# Calculated elastic constant C33, formation energy and elastic constant C13 of crystals of space group P4/mmm

For each of 16 crystals of space group P4/mmm, the elastic constant C33, formation energy and elastic constant C13 were calculated with MACE-MPA-0 using MACE and are given in the table below.

```
crystal     C33 (GPa)  formation energy (eV/atom)  C13 (GPa)
Co4Ni5Mo3       297.3                       0.026      155.2
Ta3Cr5          365.3                       0.021      155.7
In3Ni            62.8                       0.001       37.2
ZnCuTe2          95.9                      -0.077       33.1
Ta5Mo3          418.6                      -0.165      168.7
CoPdSn4         132.2                      -0.232       53.7
Ti2CuIr         150.4                      -0.462      152.6
CaCu2PbSe4       69.0                      -0.560       16.3
ZrRuN2          493.7                      -0.638      201.7
ZrTaC2          650.7                      -0.782      160.4
TaNbN2          583.8                      -0.911      206.5
SrMgTe2          80.1                      -1.187       15.9
Ba3HfPb2O9      222.5                      -2.389       65.6
CeTiSO2         251.1                      -2.577       77.6
Hf2SnPbO6       319.9                      -2.650       97.0
KLaHf2O6        342.9                      -3.452      105.3
```

The extremes of formation energy are 0.026 eV/atom for Co4Ni5Mo3 and -3.452 eV/atom for KLaHf2O6. The data give no clear link between the formation energy and the elastic constant C33. Mean formation energy: -2.767 eV/atom for the 4 crystals that contain oxygen, -0.414 eV/atom for the rest.